## Single layers: electron affinity, ionisation energy and minimum direct gap

Each row holds one of 7 single layers, with its electron affinity, ionisation energy and minimum direct gap as calculated by LDA in GPAW. The crystal structures come from an earlier relaxation with PBE+D3(BJ).

| crystal | electron affinity (eV) | ionisation energy (eV) | minimum direct gap (eV) |
|---|---|---|---|
| SiS2 | 3.54 | 6.6 | 3.309 |
| MgZnCl4 | 3.76 | 8.1 | 4.402 |
| MoSe2 | 4.03 | 5.6 | 1.529 |
| W3MoS8 | 4.19 | 6.0 | 1.814 |
| ZrGeTe4 | 4.30 | 4.9 | 0.664 |
| Sb2SeSI2 | 4.39 | 6.0 | 1.639 |
| Hf4Se3S5 | 5.41 | 6.1 | 0.655 |

The electron affinity and the minimum direct gap tend to move in opposite directions: a larger electron affinity usually comes with a smaller minimum direct gap. MgZnCl4 and SiS2 run against this tendency: MgZnCl4 has the larger electron affinity (3.76 eV against 3.54 eV), yet its minimum direct gap is larger (4.402 eV against 3.309 eV).